Using VASP and PBE, the minimum optical phonon frequency, band gap and maximum zone-centre phonon frequency without LO shift were calculated for 9 crystals of space group F-43m. The results are tabulated below. Unlike the other columns, the mean atomic mass is obtained from the formula rather than from the calculations.

\begin{tabular}{lrrrr}
\hline
crystal & min. optical phonon at Γ (cm⁻¹) & band gap (eV) & mean atomic mass (u) & max. phonon at Γ, no LO shift (cm⁻¹) \\
\hline
Li2AlPd & 193.2 & 0.000 & 36.8 & 423.27 \\
Mg2TlCd & 72.3 & 0.000 & 91.3 & 171.08 \\
MnAlCoSi & 238.8 & 0.000 & 42.2 & 366.86 \\
LaTiAlSnO6 & -146.5 & 2.005 & 42.8 & 776.82 \\
SrHfTiSnO6 & -143.0 & 2.364 & 52.9 & 820.06 \\
RbSrLaWO6 & -156.5 & 2.533 & 59.2 & 830.61 \\
BaLaTiAlO6 & -114.4 & 2.784 & 44.7 & 739.52 \\
BaCaLaAsO6 & -157.0 & 3.504 & 48.7 & 733.33 \\
CsLiMoO4 & -66.5 & 4.373 & 42.8 & 918.58 \\
\hline
\end{tabular}

For the 6 entries that contain oxygen, the band gap averages 2.927 eV. The corresponding mean for the other entries is 0.000 eV. Crystals with a larger band gap tend to have a higher maximum zone-centre phonon frequency without LO shift as well, although the trend is not without exceptions. The trend does not hold for BaCaLaAsO6 and SrHfTiSnO6. Although the band gap of BaCaLaAsO6 is larger (3.504 eV compared with 2.364 eV), its maximum zone-centre phonon frequency without LO shift of 733.33 cm⁻¹ is lower than the 820.06 cm⁻¹ of SrHfTiSnO6. By convention, imaginary phonon frequencies are reported in the table as negative numbers. A structure with such a frequency is not stable in its present form.